## Crystals that contain gallium compared by density, band gap and formation energy

Here we compare density, band gap and formation energy for 10 crystals that contain gallium. The values come from calculations with HSE06, run in the unnamed code. Not all of these crystals may be possible to make. The calculations do not settle this, and some exist only on paper.

<table>
<tr><th>crystal</th><th>structure</th><th>density (g/cm³)</th><th>band gap (eV)</th><th>formation energy (eV/atom)</th></tr>
<tr><td>GaAl3N4</td><td>Amm2</td><td>3.9</td><td>4.55</td><td>-1.2286</td></tr>
<tr><td>Ga4SiGeS2</td><td>I-4</td><td>4.2</td><td>1.83</td><td>-0.3416</td></tr>
<tr><td>Al5Ga3Sb4As4</td><td>Cm</td><td>4.4</td><td>0.70</td><td>-0.2094</td></tr>
<tr><td>Ga4SbP3</td><td>P-43m</td><td>4.6</td><td>1.09</td><td>-0.3877</td></tr>
<tr><td>LiGa2AgSe4</td><td>I-4</td><td>4.9</td><td>2.30</td><td>-0.8144</td></tr>
<tr><td>AlGaTe5</td><td>I-4</td><td>5.3</td><td>1.85</td><td>-0.3590</td></tr>
<tr><td>Y3Sc2GaN6</td><td>C2/m</td><td>5.6</td><td>1.46</td><td>-1.5129</td></tr>
<tr><td>GaN</td><td>P4_2/mnm</td><td>5.8</td><td>3.19</td><td>-0.5073</td></tr>
<tr><td>AlGa3Bi3As</td><td>Pmm2</td><td>6.6</td><td>0.00</td><td>-0.1211</td></tr>
<tr><td>GaAu5P</td><td>P4/mmm</td><td>14.4</td><td>0.00</td><td>0.0914</td></tr>
</table>

Look at formation energy and band gap side by side. A higher formation energy usually comes with a smaller band gap. GaN goes against this. Its formation energy is higher than that of Y3Sc2GaN6, -0.5073 eV/atom against -1.5129 eV/atom. Yet its band gap is larger: 3.19 eV against 1.46 eV.